### Crystals of four elements: elastic constant C33 and minimum optical phonon frequency

For 10 crystals of four elements, the elastic constant C33 and minimum optical phonon frequency were calculated with PET-OMAD-S using UPET 0.3.1, and the results are collected in the table below.

<table>
<tr><th>crystal</th><th>C33 (GPa)</th><th>min. optical phonon at Γ (cm⁻¹)</th></tr>
<tr><td>ScAlB2N4 (R3m)</td><td>602</td><td>96.1</td></tr>
<tr><td>Nb2V2CN3 (P4mm)</td><td>533</td><td>67.7</td></tr>
<tr><td>Ta4VWC6 (P3m1)</td><td>457</td><td>66.3</td></tr>
<tr><td>TaNbSiC (R3m)</td><td>293</td><td>129.7</td></tr>
<tr><td>GaIn4SbAs4 (R3m)</td><td>100</td><td>29.7</td></tr>
<tr><td>GaInSbAs (R3m)</td><td>97</td><td>39.9</td></tr>
<tr><td>Cu2HgSiSe4 (I-42m)</td><td>78</td><td>33.7</td></tr>
<tr><td>AlBiAsP (P3m1)</td><td>68</td><td>36.7</td></tr>
<tr><td>Li2PbBiSb (P4mm)</td><td>44</td><td>28.3</td></tr>
<tr><td>Cs2NaInI6 (P4/mmm)</td><td>16</td><td>−53.7</td></tr>
</table>

Taken as a whole, the table suggests that a higher minimum optical phonon frequency usually accompanies a higher elastic constant C33. One departure from the trend involves Nb2V2CN3 and TaNbSiC. The elastic constant C33 is 533 GPa for Nb2V2CN3 and 293 GPa for TaNbSiC, whereas the minimum optical phonon frequency is 67.7 cm⁻¹ and 129.7 cm⁻¹ respectively, so the minimum optical phonon frequency of Nb2V2CN3 is lower despite its higher elastic constant C33. In the same way, although the elastic constant C33 of GaIn4SbAs4 (100 GPa) is higher than that of AlBiAsP (68 GPa), the minimum optical phonon frequency of GaIn4SbAs4 (29.7 cm⁻¹) is lower than that of AlBiAsP (36.7 cm⁻¹). At 129.7 cm⁻¹, the minimum optical phonon frequency of TaNbSiC exceeds that of every other entry, and at −53.7 cm⁻¹, the minimum optical phonon frequency of Cs2NaInI6 is below all the rest. By convention, imaginary phonon frequencies are reported here as negative numbers. Their presence indicates that the structure is unstable in the form considered. Whether every one of these crystals can actually be made is not something these calculations show. Some are known only on paper.